# Table of defect formation energy, outward shift of the neighbours and maximum shift of a host atom for point defects in crystals that contain aluminium

This table covers 8 point defects in crystals that contain aluminium. Its columns give the defect formation energy, outward shift of the neighbours and maximum shift of a host atom. The numbers come from PBEsol calculations run in the unnamed code.

| crystal | crystal structure | defect | defect formation energy (eV) | mean outward shift of neighbours (Å) | max. shift of a host atom (Å) |
|---|---|---|---|---|---|
| AlGa2In2As5 | R3m | Ga-on-In antisite (site 1 of 2), cell of 40 atoms | -0.325 | -0.128 | 0.165 |
| Al3Pt2 | P-3m1 | Al vacancy (11-fold site), −0.8% biaxial strain in the (0001) plane, cell of 29 atoms | 2.814 | -0.044 | 0.171 |
| Ga3AlAs4 | Cm | Al vacancy, +1% biaxial strain in the (001) plane, cell of 31 atoms | 3.700 | -0.264 | 0.295 |
| Al3InP4 | I-42m | Al vacancy (site 2 of 2), cell of 31 atoms | 4.997 | -0.192 | 0.194 |
| TiNbAl2Ru4 | R-3m | Ru-on-Ti antisite, cell of 32 atoms | 2.569 | -0.017 | 0.017 |
| TiAlNi2 | Heusler | Ni vacancy, cell of 31 atoms | 1.391 | -0.047 | 0.083 |
| Al3Rh2Ru | P4/mmm | Rh-on-Ru antisite, cell of 24 atoms | -1.022 | 0.015 | 0.021 |
| Al4PN3 | P-43m | N-on-P antisite, cell of 64 atoms | -3.325 | -0.276 | 0.276 |

The outward shift of the neighbours is largest for the Rh-on-Ru antisite in Al3Rh2Ru. Its value is 0.015 Å. The outward shift of the neighbours is smallest for the N-on-P antisite in Al4PN3. Its value is -0.276 Å. A pattern appears when we sort by maximum shift of a host atom. As the maximum shift of a host atom becomes larger, the outward shift of the neighbours mostly becomes smaller. Some crystals may break the pattern. Be careful with this trend. For the Al vacancy in Al3Pt2, the maximum shift of a host atom is 0.171 Å and the outward shift of the neighbours is -0.044 Å. For the Ga-on-In antisite in AlGa2In2As5, the maximum shift of a host atom is 0.165 Å and the outward shift of the neighbours is -0.128 Å. Here the larger maximum shift of a host atom comes with an outward shift of the neighbours that is larger. Two points about the defects. They carry no charge. Their energies are for atoms exchanged with the pure elements.